## Table of ionisation energy and band gap for films that contain oxygen

The table below gives the ionisation energy and band gap of 14 films that contain oxygen, as calculated with PBEsol+U in SIESTA 5.4.2. All structures used here had first been relaxed with PBEsol.

```
crystal,crystal structure,film,ionisation energy (eV),band gap (eV)
ZrTiO4(010),P2/c,5.1 Å,7.90,3.910
TiSiO4(100),Cmmm,12.5 Å,7.69,1.601
HfTiO4(100),Pmn2_1,5.8 Å,7.51,4.406
TiO2(110),P4_2/mnm,6.5 Å,7.39,2.665
TiGe2O6(001),C2,5.8 Å,7.25,2.498
BaSrTiSnO6(100),I-4,11.3 Å,5.90,2.448
TiSnO4(100),Pmn2_1,4.6 Å,5.86,1.659
MgTi2O5(001),Cmcm,10.0 Å,5.81,2.746
AlCuO2(100),Pna2_1,10.4 Å,5.67,1.495
Cu2O(111),Pn-3m,4.9 Å,5.56,1.088
AlInCu2O4(11-20),P-3m1,4.6 Å,4.84,0.613
ScInCu2O4(010),C2/m,8.1 Å,4.55,0.982
Cs2CuAuO2(010),C2/m,8.7 Å,2.50,1.294
Li2MnO2(0001),P-3m1,10.5 Å,2.46,1.893
```

The band gap is largest for HfTiO4(100) (4.406 eV) and smallest for AlInCu2O4(11-20) (0.613 eV). The band gap and the ionisation energy broadly rise together: the crystals with a larger band gap mostly have a higher ionisation energy. This does not hold for MgTi2O5(001) and TiSiO4(100). The band gap of MgTi2O5(001) is larger (2.746 eV against 1.601 eV), but its ionisation energy is lower, at 5.81 eV against 7.69 eV. The 5 crystals that contain copper have a mean band gap of 1.094 eV, and the others one of 2.647 eV.